Distance to the site's neighbours and change in volume per atom for point defects in crystals that contain niobium

16 point defects in crystals that contain niobium, each with its distance to the site's neighbours and change in volume per atom. The numbers come from my PET-MAD-S 1.6 calculations in UPET 0.3.1.

| crystal | crystal structure | defect | mean distance to neighbours (Å) | change in volume (%) |
|---|---|---|---|---|
| NbMoSi2Ge2 | Pm | 12.5% In | 2.84 | 2.149 |
| HfTaNbC3 | Imm2 | 6.67% N | 2.30 | -0.117 |
| Hf3Nb3C5 | Cm | 6.67% B | 2.29 | 0.556 |
| Zr2NbN3 | P-3m1 | S-doped, cell of 24 atoms | 2.51 | 3.843 |
| Nb3Ga | Pm-3n | 25% Al | 2.91 | 0.163 |
| NbVCN | R3m | 14.3% Sb | 2.20 | 3.258 |
| HfNbCN | R3m | Cl-doped, cell of 28 atoms | 2.55 | 3.609 |
| TaNbN2 | Pmm2 | 25% C | 2.24 | 1.632 |
| Nb4CoP | P4/mcc | As-doped, cell of 24 atoms | 2.67 | 1.135 |
| Ta2NbIr | Heusler | Ti-doped, cell of 32 atoms | 2.78 | -0.295 |
| YNbBe2SiGe | P3m1 | 11.1% Sb | 2.33 | 1.353 |
| Nb5C2N3 | P-6m2 | Si-doped, cell of 40 atoms | 2.40 | 2.372 |
| NbMoN2 | P6_3/mmc | Bi-doped, cell of 32 atoms | 2.50 | 3.358 |
| NbW2Mo | Pmmm | 25% Ta | 2.77 | -0.049 |
| Ta2Nb2AsP3 | Pmm2 | 16.7% Si | 2.56 | 0.789 |
| NbSi4C5 | Imm2 | B-doped, cell of 50 atoms | 1.95 | 0.960 |

The distance to the site's neighbours does not track the change in volume per atom here, as far as I can see. The change in volume per atom ranges from -0.295 % for Ti-doped Ta2NbIr to 3.843 % for S-doped Zr2NbN3.